## Crystals of three elements compared by transverse speed of sound, linear thermal expansion coefficient at 300 K and heat capacity at 300 K

The table below lists the transverse speed of sound, linear thermal expansion coefficient at 300 K and heat capacity at 300 K of 9 crystals of three elements, as calculated with r2SCAN in VASP.

| crystal | transverse speed of sound (km/s) | linear thermal expansion at 300 K (×10⁻⁶/K) | isobaric heat capacity at 300 K (J/(K·mol of atoms)) |
|---|---|---|---|
| PtIrSi (half-Heusler) | 2.546 | 6.31 | 22.9 |
| HfWSi (Pnma) | 2.995 | 5.81 | 22.8 |
| Co3PdSi4 (R3) | 3.612 | 10.10 | 22.4 |
| Ca3CdF8 (Pm-3m) | 3.248 | 16.06 | 22.4 |
| Ni3PtSi8 (Pm-3m) | 2.810 | 9.69 | 22.1 |
| Ca2CuO3 (Immm) | 4.096 | 11.94 | 21.2 |
| Al6As5N (P31m) | 3.652 | 4.31 | 21.1 |
| Al3As2N (Cmc2_1) | 3.933 | 3.97 | 20.1 |
| TiGaN2 (P4/mmm) | 4.776 | 9.95 | 20.1 |

A higher heat capacity at 300 K is, for the most part, accompanied by a lower transverse speed of sound. Co3PdSi4 departs from this tendency. Its heat capacity at 300 K is higher than that of Ni3PtSi8 (22.4 J/(K·mol of atoms) against 22.1 J/(K·mol of atoms)), yet its transverse speed of sound is higher (3.612 km/s against 2.810 km/s).